All entries are calculated values: the lattice parameter c, volume per atom and band gap of 9 crystals of space group Pmn2_1 that contain oxygen, computed with r2SCAN+rVV10 using VASP 6.6.1.

| crystal | c (Å) | volume per atom (Å³) | band gap (eV) |
|---|---|---|---|
| SnO | 3.953 | 18.9 | 1.6 |
| PbO | 3.545 | 18.7 | 2.0 |
| GeSnO2 | 4.490 | 17.5 | 1.5 |
| CdSnO2 | 3.352 | 15.4 | 0.6 |
| WMoO6 | 3.833 | 12.3 | 1.6 |
| HfSnO4 | 4.783 | 12.2 | 3.1 |
| MgZnO2 | 5.152 | 11.7 | 2.3 |
| InHO2 | 5.286 | 9.9 | 2.6 |
| AlHO2 | 4.693 | 7.0 | 7.0 |

No crystal in the table exceeds the lattice parameter c of InHO2 (5.286 Å), and none falls below that of CdSnO2 (3.352 Å). Lattice parameter c and band gap are positively correlated in this set: crystals whose lattice parameter c is larger mostly have a larger band gap. GeSnO2 and PbO run counter to this tendency. With 4.490 Å, GeSnO2 has a larger lattice parameter c than PbO with 3.545 Å, but a smaller band gap: 1.5 eV compared with 2.0 eV.